## Computed elastic constant C33, mean nearest-neighbour distance and Debye temperature for a set of crystals that contain silver

Below are 7 crystals that contain silver with their elastic constant C33, mean nearest-neighbour distance and Debye temperature. Every value comes from a PET-MAD-S 1.6+D3(BJ) calculation in UPET.

\begin{tabular}{lrrrr}
\hline
crystal & structure & C33 (GPa) & mean nearest-neighbour distance (Å) & elastic Debye temperature (K) \\
\hline
YAgSe2 & P3m1 & 82.4 & 2.663 & 172.5 \\
GaCd2AgS4 & I-42m & 71.0 & 2.374 & 223.1 \\
GaInAg2S4 & I-4 & 67.5 & 2.367 & 206.6 \\
AlCd2AgSe4 & I-42m & 63.1 & 2.482 & 195.6 \\
NaAgSe & P4/nmm & 62.7 & 2.800 & 187.1 \\
CdAg2SiTe4 & I-42m & 60.4 & 2.630 & 166.0 \\
AgInTe2 & I-42d & 49.1 & 2.784 & 137.0 \\
\hline
\end{tabular}

The mean nearest-neighbour distance ranges from 2.367 Å for GaInAg2S4 to 2.800 Å for NaAgSe. In general, the mean nearest-neighbour distance is smaller where the Debye temperature is higher, though not in every case. NaAgSe and CdAg2SiTe4 go against the tendency. With 187.1 K against 166.0 K, the Debye temperature of NaAgSe is higher, while its mean nearest-neighbour distance, 2.800 Å, is larger than that of CdAg2SiTe4, 2.630 Å.